# The work function and density of states near the Fermi level of films that contain ruthenium

The table below lists the work function and density of states near the Fermi level of 6 films that contain ruthenium, all calculated with BLYP in VASP. The atomic positions and cell shapes come from an earlier relaxation with PBEsol.

| crystal | crystal structure | film | work function (eV) | DOS within 0.2 eV of the Fermi level (states/eV per atom) |
|---|---|---|---|---|
| LaRu2Si2(100) | I4/mmm | 8.4 Å | 3.88 | 0.721 |
| TiRu(110) | CsCl type | 8.6 Å | 4.23 | 0.773 |
| Al2RhRu(110) | P4/mmm | 4.2 Å | 4.39 | 0.963 |
| RuMo(11-20) | WC type | 9.6 Å | 3.98 | 1.020 |
| CoCuRu(001) | – | 11 Å, Ru at the surface | 4.90 | 1.039 |
| IrRu(11-20) | WC type | 8.1 Å | 4.49 | 1.526 |

The density of states near the Fermi level generally follows the work function. Crystals with a larger work function mostly show a higher density of states near the Fermi level, even if not all of them do. Compare TiRu(110) with RuMo(11-20). TiRu(110) has a larger work function, 4.23 eV against 3.98 eV, and still its density of states near the Fermi level, at 0.773 states/eV per atom, is lower than that of RuMo(11-20), at 1.020 states/eV per atom. IrRu(11-20) has the highest density of states near the Fermi level in the table, at 1.526 states/eV per atom, and LaRu2Si2(100) the lowest, at 0.721 states/eV per atom.